### Crystals that contain magnesium compared by elastic constant C11, band gap, Young's modulus and elastic constant C12

This table gives elastic constant C11, band gap, Young's modulus and elastic constant C12 for 8 crystals that contain magnesium. None of these values are measured. They come from PBEsol calculations carried out in Quantum ESPRESSO 7.5.

```
crystal         structure  C11 (GPa)  band gap (eV)  Young's modulus (GPa)  C12 (GPa)
MgSc3C              Pm-3m        135          0.000                    125      65.80
MgInAg2           Heusler         93          0.000                     69      79.75
MgTaO3   cubic perovskite        421          0.000                    128     102.05
MgCu2         cubic Laves        158          0.000                    132      83.52
Mg3P2               P-3m1        117          1.123                     78      54.87
MgZnSe2               R3m         87          1.562                     53      40.94
MgBr2            P6_3/mmc         32          2.191                     21      30.42
MgCl2            P6_3/mmc         41          3.467                     30      36.98
```

Crystals with a higher elastic constant C12 mostly have a smaller band gap, though this is a tendency and not a strict rule. MgCl2 and MgBr2 go against this trend. MgCl2 has the higher elastic constant C12 of the two (36.98 GPa against 30.42 GPa), yet its band gap (3.467 eV) is larger than that of MgBr2 (2.191 eV).

With PBEsol, calculated band gaps tend to be smaller than measured ones, so the values here should be read with that in mind.